## Computed minimum direct gaps for a set of crystals that contain thallium

This table contains calculated minimum direct gaps for 8 crystals that contain thallium. Method: MS2. Code: GPAW. The geometries were taken from a prior relaxation with PBE. Unlike the other columns, the mean atomic mass requires no calculation beyond the formula.

```
crystal     structure  mean atomic mass (u)  minimum direct gap (eV)
KTlF4          I4/mcm                 53.25                     2.72
CsTlAs2F12        P-1                 44.69                     5.27
RbTlSnF6         P3m1                 58.06                     5.16
TlAu3O2         P-3m1                137.88                     1.21
TlAuSnF6         P3m1                 70.45                     1.96
Na2Tl2PBr        P4mm                 94.27                     0.46
CsTlSnF6         P3m1                 63.33                     5.23
KTlSnF6          P3m1                 52.91                     4.96
```

CsTlAs2F12 has the largest minimum direct gap in the table, 5.27 eV. The smallest is that of Na2Tl2PBr, 0.46 eV. A higher mean atomic mass mostly goes with a smaller minimum direct gap in these crystals. A deviation: CsTlSnF6 has mean atomic mass 63.33 u and minimum direct gap 5.23 eV, while KTlF4 has mean atomic mass 53.25 u and minimum direct gap 2.72 eV. Although the mean atomic mass of CsTlSnF6 is higher, its minimum direct gap is larger. Averaged over the 4 crystals that contain tin, the minimum direct gap is 4.33 eV. The average over the others is 2.42 eV.